# Crystals of space group P-6m2 that contain nitrogen: maximum zone-centre phonon frequency without LO shift and mean nearest-neighbour distance

Listed below are 9 crystals of space group P-6m2 that contain nitrogen. Their maximum zone-centre phonon frequency without LO shift and mean nearest-neighbour distance were calculated in UPET 0.3.1 with PET-MAD-S 1.6+D3(BJ). The mean atomic mass is not a calculated result. It follows from the formula.

```
crystal	mean atomic mass (u)	max. phonon at Γ, no LO shift (cm⁻¹)	mean nearest-neighbour distance (Å)
InBAsN	53.6	731.17	1.9982
AlBSbN	43.4	947.27	1.9934
GaBAsN	42.4	917.38	1.8865
AlBAsN	31.7	952.28	1.8665
MgZnNF	30.7	460.23	2.0167
GaBN2	27.1	1079.08	1.6862
AlBPN	20.7	1045.43	1.8190
B2PN	16.7	1392.38	1.6755
AlBN2	16.5	1255.38	1.6522
```

Where mean nearest-neighbour distance is larger, maximum zone-centre phonon frequency without LO shift is mostly lower. For AlBSbN the mean nearest-neighbour distance is larger than for GaBAsN (1.9934 Å, 1.8865 Å), but the maximum zone-centre phonon frequency without LO shift is higher (947.27 cm⁻¹, 917.38 cm⁻¹).